Point defects in crystals that contain titanium: gap between filled and empty levels and maximum atomic spin moment

The table lists gap between filled and empty levels and maximum atomic spin moment for 7 point defects in crystals that contain titanium, calculated with SCAN in VASP. The structures used here were relaxed with r2SCAN in advance.

| crystal | crystal structure | defect | gap between filled and empty levels (eV) | max. spin moment of an atom (μB) |
|---|---|---|---|---|
| Zr2HfTiO8 | Cmmm | P-doped, cell of 24 atoms | 0.9 | 0.34 |
| ZrHfTi2O8 | Pm | P-doped, cell of 24 atoms | 1.3 | 0.36 |
| MgTiO3 | R-3 | 16.7% P | 0.9 | 0.37 |
| SrCaTi2O6 | I-42m | Ti vacancy, cell of 39 atoms | 0.0 | 0.41 |
| TiO2 | P6_422 | 16.7% F | 0.0 | 0.45 |
| HfTiPb2O6 | I4mm | Sb-doped, cell of 40 atoms | 0.0 | 0.53 |
| HfTi2VO8 | Pm | O vacancy (site 8 of 8), cell of 23 atoms | 0.6 | 0.97 |

A larger maximum atomic spin moment tends to go with a smaller gap between filled and empty levels, with some exceptions. The trend does not hold for the O vacancy in HfTi2VO8 and the Ti vacancy in SrCaTi2O6. The O vacancy in HfTi2VO8 has the larger maximum atomic spin moment, 0.97 μB against 0.41 μB, but its gap between filled and empty levels is larger, 0.6 eV against 0.0 eV. The O vacancy in HfTi2VO8 has the largest maximum atomic spin moment (0.97 μB), P-doped Zr2HfTiO8 the smallest maximum atomic spin moment (0.34 μB).